### Table of work function and mean nearest-neighbour distance, films that contain gold

Calculations with PBE in the unnamed plane-wave code gave the work function and mean nearest-neighbour distance shown here. The set covers 14 films that contain gold.

```
crystal           crystal structure                     film  work function (eV)  mean nearest-neighbour distance (Å)
InCu2Au2Sn3(010)                  –  11 Å, In at the surface                4.06                                 2.67
MgAlAu2(10-10)             P6_3/mmc                   11.5 Å                4.16                                 2.66
CuAuSnBi(11-20)                P3m1                    8.9 Å                4.36                                 2.70
AlAu(100)                    P2_1/m                   12.8 Å                4.34                                 2.61
AuPtGe4Sn4(010)                   –  12 Å, Ge at the surface                4.30                                 2.76
NiAuSn8(010)                   C222                   17.5 Å                4.04                                 2.74
In4AuPt(11-20)                 R-3m                    9.3 Å                4.30                                 2.79
In4AuPdSn4(010)                   –  12 Å, In at the surface                3.95                                 2.84
LuZrAu4(100)                   C2/m                    8.9 Å                4.85                                 2.92
AuPdSn8(100)                   C222                    6.6 Å                3.92                                 2.80
Au2Pd(001)                        –  12 Å, Au at the surface                5.14                                 2.83
AuPdSn4Bi4(010)                   –  12 Å, Bi at the surface                3.92                                 2.88
CuAu4(10-11)                   R-3m                    5.0 Å                5.11                                 2.69
LiAuPd(001)                       –  12 Å, Li at the surface                2.71                                 2.66
```

Sorting by work function does not sort the mean nearest-neighbour distance in any clear way. The mean nearest-neighbour distance spans from 2.61 Å for AlAu(100) to 2.92 Å for LuZrAu4(100).